This table gives calculated volume per atom and elastic constant C12 for 17 crystals that contain sodium. The method is PBE, and the calculations were done in Quantum ESPRESSO.

```
crystal,volume per atom (Å³),C12 (GPa)
NaLiTa2O4 (P-3m1),10.402,106.8
NaLiNb2O4 (P-3m1),10.422,106.5
NaNbO2 (P6_3/mmc),11.218,104.8
NaNbO3 (R3c),12.314,69.4
Na2NbSbO6 (Fm-3m),12.450,64.7
Na2TaNbO6 (P4/mmm),12.588,71.5
NaLuO2 (I4_1/amd),12.710,81.2
Na2NiF6 (Fm-3m),12.796,18.7
NaMnF3 (cubic perovskite),14.731,39.1
NaBiF4 (R-3m),15.765,44.9
NaLaO2 (I4_1/amd),16.671,84.9
NaPt2 (cubic Laves),18.100,91.1
NaCuCl2 (P4/mmm),19.523,30.8
NaNbSe2 (P6_3/mmc),20.755,38.9
NaLiSc2Se4 (P4/mmm),21.139,25.7
Na2O (Pn-3m),21.625,30.1
Na3Bi (Fm-3m),28.450,17.8
```

There is a broad trend in the table. A higher elastic constant C12 tends to go with a smaller volume per atom, though not in every case. NaPt2 and Na2NbSbO6 go against this. Although NaPt2 has the higher elastic constant C12 of the two (91.1 GPa and 64.7 GPa), its volume per atom of 18.100 Å³ is larger than the 12.450 Å³ of Na2NbSbO6. NaLiTa2O4 has the highest elastic constant C12 in the table, 106.8 GPa. The lowest elastic constant C12 belongs to Na3Bi, at 17.8 GPa.

Calculated volumes from PBE are usually somewhat larger than measured, so the densities are somewhat too low.